# Change in volume per atom and distance to the site's neighbours in a set of point defects in crystals that contain carbon

The table lists 10 point defects in crystals that contain carbon with their change in volume per atom and distance to the site's neighbours, calculated with r2SCAN+SOC in the unnamed plane-wave code.

```
crystal     crystal structure                      defect  change in volume (%)  mean distance to neighbours (Å)
Nb2GaC               P6_3/mmc  Ti-doped, cell of 32 atoms                  −0.4                             2.13
WSi4C5                    R3m  Nb-doped, cell of 40 atoms                   0.7                             2.14
SiC                       R3m  Bi-doped, cell of 40 atoms                   3.4                             2.16
TaC                 rock salt                     3.7% Al                  −0.5                             2.18
TiC                 rock salt  Nb-doped, cell of 54 atoms                   0.4                             2.19
Sc2C                CdI2 type  Hf-doped, cell of 27 atoms                  −0.7                             2.21
VSiC2                    P3m1                      25% Bi                  14.4                             2.44
Ti10Ga6C                P-31m                      10% Ta                   0.5                             2.70
Nb2AlMo2C3           P6_3/mmc                    16.7% Cd                   0.6                             3.04
Nb2AlC               P6_3/mmc                      25% Cd                   2.5                             3.10
```

The distance to the site's neighbours does not follow the change in volume per atom in any clear way here. Among these crystals, Hf-doped Sc2C has the smallest change in volume per atom, −0.7 %, while that of VSiC2 with 25% Bi is largest, 14.4 %.